## A comparison of crystals of three elements by density and volume per atom

For this report I calculated the density and volume per atom of 11 crystals of three elements with MACE-MPA-0, using MACE, and the results are collected in the table. I added the mean atomic mass for comparison. It is taken from the formula and is not an output of the calculations.

```
crystal    structure  density (g/cm³)  mean atomic mass (u)  volume per atom (Å³)
BiSbTe3       Pmc2_1            6.384                 142.7                 37.12
VBiO3           P4mm            7.778                  61.6                 13.15
Hf3Ni2Si3       Cmcm           10.023                  92.1                 15.26
Mg2CdO3        I-4m2            4.233                  34.8                 13.67
Al3InN4         Pmmm            5.380                  31.5                  9.71
Zn2As2O7        C2/m            4.723                  35.7                 12.55
Zr2FeB2       P4/mbm            6.831                  52.0                 12.64
Mg2ZnO3        P-3m1            4.562                  27.0                  9.83
Li3VO4        Pmn2_1            2.525                  17.0                 11.16
TaNb3Se8        P2/m            6.778                  91.0                 22.28
ErNbO4         I-4m2            5.976                  54.0                 15.01
```

The density ranges from 2.525 g/cm³ for Li3VO4 to 10.023 g/cm³ for Hf3Ni2Si3. There is a rough trend in the table. The crystals with a higher mean atomic mass usually also have a higher density. An example that breaks the pattern is BiSbTe3 compared with VBiO3. Its mean atomic mass (142.7 u) is higher than that of VBiO3 (61.6 u), and still its density (6.384 g/cm³) is lower than the 7.778 g/cm³ of VBiO3. The lower density of BiSbTe3 compared with VBiO3 comes from the larger room its atoms take up, 37.12 Å³ per atom against 13.15 Å³. This more than makes up for its heavier atoms, since density is mean atomic mass over volume per atom. For the 6 crystals that contain oxygen, I got a mean density of 4.966 g/cm³, compared with 7.079 g/cm³ for all other crystals in the table.